Computed density of states near the Fermi level and net spin moment per atom across films with (110) faces

For 14 films with (110) faces, we calculated density of states near the Fermi level and net spin moment per atom with PW91, using SIESTA. The results are given in the following table. Before these calculations, all structures were relaxed with PBEsol.

```
crystal         crystal structure                    film  DOS within 0.2 eV of the Fermi level (states/eV per atom)  net moment per atom (μB)
CoNiPt2(110)                 Pmmm                   6.4 Å                                                       1.28                      0.90
Fe3Co(110)                 P4/mmm                   7.9 Å                                                       0.74                      2.42
MnFeNiPd(110)                P4mm                   5.7 Å                                                       0.75                      2.00
MnRh2Ge(110)              Heusler                   8.5 Å                                                       0.56                      1.09
MnCoNi2B2(110)               Fmm2                   7.2 Å                                                       0.72                      0.63
MnRh(110)               CsCl type                  16.9 Å                                                       0.89                      2.07
TiGaCo2(110)                    –  8 Å, Ga at the surface                                                       0.81                      0.13
TiTaO4(110)                I4_1md                   4.7 Å                                                       0.41                      0.17
Fe2CoRh(110)               P4/mmm                   8.2 Å                                                       0.69                      2.16
InFeCo2(110)              Heusler                   6.2 Å                                                       0.95                      1.35
Mn2CoNi(110)               P4/mmm                   4.0 Å                                                       1.17                      2.18
FeCoNi2(110)                 Pmmm                   4.0 Å                                                       1.01                      1.50
TiMnCo2(110)                    –  8 Å, Mn at the surface                                                       0.78                      1.18
FeNi(110)                  P4/mmm                  10.5 Å                                                       0.84                      1.70
```

The largest net spin moment per atom in the table belongs to Fe3Co(110), at 2.42 μB, and the smallest to TiGaCo2(110), at 0.13 μB. In this table, the density of states near the Fermi level and the net spin moment per atom show no clear relation to each other.